Minimum direct gap, ionisation energy and electron affinity of films that contain hydrogen

The table covers 12 films that contain hydrogen. Its columns give the minimum direct gap, ionisation energy and electron affinity, computed with r2SCAN in VASP 6.6.1. The calculations used structures already relaxed with a different method, PBEsol.

```
crystal           crystal structure                    film  minimum direct gap (eV)  ionisation energy (eV)  electron affinity (eV)
Li3Al3H2F10(110)                  –   9 Å, H at the surface                      6.6                   7.957                    1.61
AlHO2(010)                     Pnma                   5.7 Å                      5.2                   7.532                    2.38
InHO2(100)                   Pmn2_1                   9.9 Å                      2.2                   6.778                    4.57
AlH3(010)                      Pnnm                  11.0 Å                      3.5                   6.578                    3.13
LaH2F(11-20)                 P6/mmm                   4.1 Å                      3.7                   5.066                    1.39
YbH2(110)                      Pnma                   7.4 Å                      3.3                   4.867                    1.61
BaAlAgH6(110)                 F-43m                  10.8 Å                      1.1                   4.628                    3.61
NaHO(010)                    P2_1/m                   6.7 Å                      3.3                   4.320                    1.09
Rb2CaH4(001)                      –  15 Å, H at the surface                      3.7                   4.229                    0.54
Ca2OsH6(111)                  Fm-3m                   8.3 Å                      3.1                   3.904                    0.84
BaH2(001)                      Pnma                   7.8 Å                      3.2                   3.864                    0.77
Ba2PtH6(110)                   Cmce                  10.9 Å                      2.4                   3.787                    1.44
```

The largest electron affinity belongs to InHO2(100), with 4.57 eV. The smallest electron affinity belongs to Rb2CaH4(001), with 0.54 eV. Here ionisation energy and electron affinity mostly rise together. A higher ionisation energy usually comes with a larger electron affinity. Li3Al3H2F10(110) and BaAlAgH6(110) break the pattern. With 7.957 eV against 4.628 eV, Li3Al3H2F10(110) has the higher ionisation energy. Its electron affinity of 1.61 eV is smaller than the 3.61 eV of BaAlAgH6(110). Rb2CaH4(001) and Ba2PtH6(110) also break the pattern. Rb2CaH4(001) has the higher ionisation energy, at 4.229 eV against 3.787 eV. Yet its electron affinity is smaller: 0.54 eV against 1.44 eV.